Crystals of 5 elements: formation energy, transverse speed of sound and volume per atom

For 14 crystals of 5 elements, the formation energy, transverse speed of sound and volume per atom are given in the following table. The values were obtained from calculations with SevenNet-0 in SevenNet. It should be kept in mind that the mean atomic mass follows from the formula and is not a result of the calculations. These results do not indicate whether each crystal can be made. Some of the crystals have so far been described only on paper.

```
crystal	structure	formation energy (eV/atom)	transverse speed of sound (km/s)	volume per atom (Å³)	mean atomic mass (u)
Cd3Pb3Te3SeS2	Cm	-0.44	1.409	28.050	124
Zr2Sn2Te3SeS4	Pm	-0.77	1.404	28.116	84
ScAlGaInSe6	R3	-0.79	1.817	23.664	73
K2In2TeSO2	Pmm2	-1.07	1.238	27.529	62
BaSrHfNbO6	Pmmm	-3.07	3.213	14.264	59
NaTa2Ag3Sb2O12	R3	-1.65	3.067	12.341	57
Li2MgSnSe3S	Pc	-0.98	1.855	25.537	53
MgZnIn4N4F4	F-43m	-0.80	2.125	14.631	49
BaSrTiNbO6	F-43m	-2.98	3.737	13.370	46
YSc3ZrHfO10	Cm	-3.54	3.414	14.379	41
Li4TaNb2BiO12	R3	-2.24	3.104	11.268	40
Mg4SiGeSn2N8	P1	-0.65	3.964	12.879	34
Mg3ScAl3In2O12	Cm	-2.66	3.762	11.404	30
Sc6Al3Ga2BN12	P31m	-1.24	3.828	12.230	28
```

As a rule, crystals with a higher transverse speed of sound are seen to have a lower mean atomic mass, although there are exceptions. The trend does not hold everywhere. Compared with MgZnIn4N4F4, BaSrHfNbO6 has a higher transverse speed of sound (3.213 km/s against 2.125 km/s), but its mean atomic mass is higher (59 u against 49 u). A further exception is found for Cd3Pb3Te3SeS2 and K2In2TeSO2. The higher transverse speed of sound is held by Cd3Pb3Te3SeS2 (1.409 km/s against 1.238 km/s), yet its mean atomic mass is higher: 124 u compared with 62 u for K2In2TeSO2. The table can be split into the 3 crystals that contain tellurium and the rest. The mean transverse speed of sound is 1.350 km/s for the first group and 3.081 km/s for the second.